Table of work function and density of states near the Fermi level for films that contain niobium

Listed here are 6 films that contain niobium and their work function and density of states near the Fermi level, each value calculated by Quantum ESPRESSO with AM05. Structures were relaxed beforehand with PBE.

| crystal | crystal structure | film | work function (eV) | DOS within 0.2 eV of the Fermi level (states/eV per atom) |
|---|---|---|---|---|
| Nb2Zn3Ir3(111) | – | 9 Å, Ir at the surface | 5.1 | 0.728 |
| NbN(11-20) | WC type | 13.3 Å | 4.1 | 0.390 |
| NbZn3(111) | – | 9 Å, Zn at the surface | 4.2 | 0.687 |
| Ta3Nb2W5(100) | – | 8 Å, Nb at the surface | 3.8 | 1.063 |
| Nb2Zn3Ag3(111) | – | 9 Å, Ag at the surface | 4.5 | 0.823 |
| Nb2Zn3Cd3(111) | – | 9 Å, Cd at the surface | 4.3 | 0.706 |

Work function and density of states near the Fermi level are not clearly related here. The largest work function belongs to Nb2Zn3Ir3(111) (5.1 eV), the smallest work function to Ta3Nb2W5(100) (3.8 eV).